## Crystals of space group Fmm2: calculated Young's modulus, formation energy and volume per atom

Using SevenNet, we computed the Young's modulus, formation energy and volume per atom of 10 crystals of space group Fmm2 at the SevenNet-0 level. The results are listed in the table.

```
crystal       Young's modulus (GPa)  formation energy (eV/atom)  volume per atom (Å³)
CrW3C2N2                        217                      −0.091                 10.10
MgCu2SiSe2S2                     55                      −0.616                 20.64
Cd3Br3ClF2                       18                      −1.286                 30.62
Ti3Co2Mo                         77                      −0.385                 14.47
Co3Ir5Mo8                       123                      −0.236                 14.33
CuAg6Pd5Sn4                      45                      −0.231                 17.57
Mg6BiSbAs2                       45                      −0.411                 27.21
Co5Ir3                          146                       0.056                 12.23
FeCu2SiTe4                       30                      −0.063                 26.87
W3Si4Ge2                        155                      −0.264                 14.25
```

Of all entries, the Young's modulus is highest for CrW3C2N2, at 217 GPa, and lowest for Cd3Br3ClF2, at 18 GPa. A higher Young's modulus is, for most of the crystals, accompanied by a smaller volume per atom. This trend is not without exceptions. MgCu2SiSe2S2 has a higher Young's modulus than CuAg6Pd5Sn4 (55 GPa against 45 GPa), yet its volume per atom is larger (20.64 Å³ against 17.57 Å³). Separating the 3 crystals that contain copper from the rest gives mean values of the Young's modulus of 43 GPa and 112 GPa, respectively.